Calculated Poisson's ratio, maximum zone-centre phonon frequency without LO shift and mean nearest-neighbour distance for crystals that contain aluminium

The table below lists Poisson's ratio, maximum zone-centre phonon frequency without LO shift and mean nearest-neighbour distance for 21 crystals that contain aluminium. All values were calculated with MACE-MPA-0 in MACE. Not all of these crystals are known to be makeable. Calculations of this kind cannot settle that. Some exist only on paper.

```
crystal,structure,Poisson's ratio,"max. phonon at Γ, no LO shift (cm⁻¹)",mean nearest-neighbour distance (Å)
TiAlCuIr,F-43m,0.41,285.58,2.6428
Sc2AlGaCd2O8,Pm,0.37,639.32,2.0085
AlIn2AsN2,Imm2,0.34,649.57,2.0867
YAl2GaN4,Pm,0.34,702.21,1.9438
Al5CoIr,Cm,0.34,370.17,2.5335
NbAlO4,P2_1/c,0.33,758.51,1.9055
Ti2AlCuO6,R3,0.33,674.44,1.9135
AlCuRh2,Pmm2,0.33,292.66,2.5869
Ti2Al3Rh,Pmm2,0.32,338.37,2.7077
Al2PN,P-4m2,0.32,532.33,2.0494
Ta12AlAgPt2,P2/m,0.32,180.44,2.6477
AlGaS3,Cm,0.31,439.39,2.3106
Al2AsP,Pmn2_1,0.31,405.42,2.4008
AlAs,rock salt,0.30,173.82,2.6378
NbAl5Rh4,P4/mmm,0.29,361.97,2.6117
Al3GaPN3,P3m1,0.29,694.58,1.9818
Ti3Al8Mo,Imm2,0.28,351.71,2.6992
TiAlMoC,P6_3mc,0.27,597.95,2.2585
NbAl5Ni2,I4/mmm,0.24,371.08,2.4939
Al2Ga2Bi2S9,Pbam,0.21,391.25,2.3530
Al8NiRhIr2,C222,0.17,357.91,2.5207
```

I see no clear relation between mean nearest-neighbour distance and Poisson's ratio in this table. The Poisson's ratio ranges from 0.17 for Al8NiRhIr2 to 0.41 for TiAlCuIr.